### Computed mean nearest-neighbour distance and density of crystals that contain lanthanum

The table lists the mean nearest-neighbour distance and density of 14 crystals that contain lanthanum, calculated with TPSS in VASP 6.6.1.

```
crystal,structure,mean nearest-neighbour distance (Å),density (g/cm³)
LaTaCd2N4,I-4m2,2.226,8.69
LaSn3,Cu3Au type,3.377,7.54
KLaHf2O6,Amm2,2.199,7.52
La2CuO4,I4/mmm,2.147,7.12
LaAl2Pb2,P-3m1,2.960,7.07
La3InN,Pm-3m,2.769,6.77
La2O3,P-3m1,2.440,6.60
LaGa2,I4_1/amd,2.767,6.56
LaGe2,I4_1/amd,2.789,6.54
LaTiAlSnO6,F-43m,2.071,6.20
La2SbP,P4/mmm,3.152,5.70
KLaTi2O6,Amm2,2.109,5.07
LaSi2,I4_1/amd,2.611,5.03
KLaO2,R-3m,2.571,4.62
```

The mean nearest-neighbour distance and the density show no clear relation in this table. Averaged over the 3 crystals that contain potassium, the density is 5.74 g/cm³. For the rest of the table the mean is 6.71 g/cm³. La2CuO4 and KLaTi2O6 have nearly the same mean nearest-neighbour distance (2.147 Å and 2.109 Å) but clearly different density (7.12 g/cm³ and 5.07 g/cm³).

The calculations say nothing about whether all of these crystals can be made, and some of them exist only on paper.